We ran PBE calculations in GPAW for 7 films that contain beryllium. The table shows the resulting ionisation energy and minimum direct gap. All crystal structures had been relaxed with PBEsol before these calculations.

```
crystal,crystal structure,film,ionisation energy (eV),minimum direct gap (eV)
BeO(11-20),wurtzite,10.8 Å,7.113,6.811
LiBeBO3(010),P-1,7.9 Å,5.666,4.696
ZnBeS2(11-20),R3m,9.0 Å,6.172,3.122
Mg2BeSi3N6(110),–,"10 Å, Be at the surface",6.269,2.863
BeCdSeS(11-20),R3m,3.9 Å,6.251,2.823
BeTe(110),zinc blende,17.8 Å,5.178,2.104
BeSnP2(110),I-42d,7.6 Å,5.146,1.106
```

A larger minimum direct gap tends to go with a higher ionisation energy. LiBeBO3(010) and Mg2BeSi3N6(110) break the trend. With 4.696 eV, the minimum direct gap of LiBeBO3(010) is larger than the 2.863 eV of Mg2BeSi3N6(110). The ionisation energy of LiBeBO3(010) is lower, though: 5.666 eV against 6.269 eV. Of all crystals here, BeO(11-20) has the highest ionisation energy (7.113 eV) and BeSnP2(110) the lowest ionisation energy (5.146 eV).